## Crystals of space group P4/nmm: calculated elastic constant C44, elastic constant C33 and Debye temperature

For 17 crystals of space group P4/nmm we collect here the elastic constant C44, elastic constant C33 and Debye temperature, obtained from calculations with PET-OMat-S in UPET 0.3.1.

```
crystal     C44 (GPa)  C33 (GPa)  elastic Debye temperature (K)
WSiGe          136.06     345.58                         465.60
NbRuN          131.73     434.10                         572.54
AlFe2Co4Ge     122.21     248.18                         471.03
NbSiBi          96.31     161.29                         348.06
CoNiPd4         94.12     205.34                         337.83
ZnCr4Ga         67.53     148.65                         433.16
TaSeN           62.74     229.17                         351.36
ZrTiAg          45.63     153.78                         267.47
ZrCuSn2         40.85     122.81                         279.79
YMnGa           31.68      79.54                         276.51
SrTiBePb2       26.36      86.54                         194.73
SmBiTe          21.07      82.74                         187.34
YMnAl           20.33      96.04                         309.08
NaZnGe          19.76      55.28                         259.68
KMgSb           11.03      32.43                         217.80
NaAuSe          10.85      55.91                         132.49
NaHgSb           6.24      38.15                         107.96
```

On the whole, the elastic constant C44 is higher in crystals whose Debye temperature is higher, although not in every case. The tendency breaks down for YMnAl and ZrTiAg: YMnAl has the higher Debye temperature of the two (309.08 K against 267.47 K), yet its elastic constant C44 (20.33 GPa) is lower than that of ZrTiAg (45.63 GPa). For the 3 crystals that contain sodium, the Debye temperature averages 166.71 K. The other crystals in the table average 336.59 K. Of the crystals in the table, NbRuN has the highest Debye temperature, at 572.54 K, and NaHgSb the lowest, at 107.96 K.